The following table gathers 13 films that contain phosphorus. For each of them, the mean nearest-neighbour distance and band gap were obtained by calculation with PBEsol in VASP.

| crystal | crystal structure | film | mean nearest-neighbour distance (Å) | band gap (eV) |
|---|---|---|---|---|
| Al3Sb2P(100) | Imm2 | 10.5 Å | 2.4544 | 0.59 |
| AlGa2P3(100) | Imm2 | 3.9 Å | 2.2850 | 1.89 |
| In5SbAs3P(11-20) | R3m | 8.7 Å | 2.6152 | 0.86 |
| Ga4InP5(11-20) | R3m | 7.8 Å | 2.3500 | 1.17 |
| Pd3P(010) | Pnma | 3.7 Å | 2.2859 | 0.00 |
| Ga2InP3(11-20) | P3m1 | 5.9 Å | 2.3663 | 0.43 |
| Ga2AsP(100) | Pmn2_1 | 5.9 Å | 2.3656 | 0.24 |
| MoP(10-10) | NiAs type | 5.5 Å | 2.3956 | 0.00 |
| AlGa4AsP4(11-20) | R3m | 5.8 Å | 2.3480 | 0.30 |
| SrLi4P2(10-10) | R-3m | 3.7 Å | 2.4280 | 0.00 |
| Mg2PCl(11-20) | P-6m2 | 9.0 Å | 2.5685 | 1.75 |
| Al2GaP3(100) | I-4m2 | 5.8 Å | 2.3402 | 0.38 |
| Al2GaIn2P5(010) | Cm | 7.9 Å | 2.3746 | 1.31 |

If one sorts the table by band gap, the mean nearest-neighbour distance shows no clear pattern along the list. The mean nearest-neighbour distance spans a range from 2.2850 Å for AlGa2P3(100) up to 2.6152 Å for In5SbAs3P(11-20).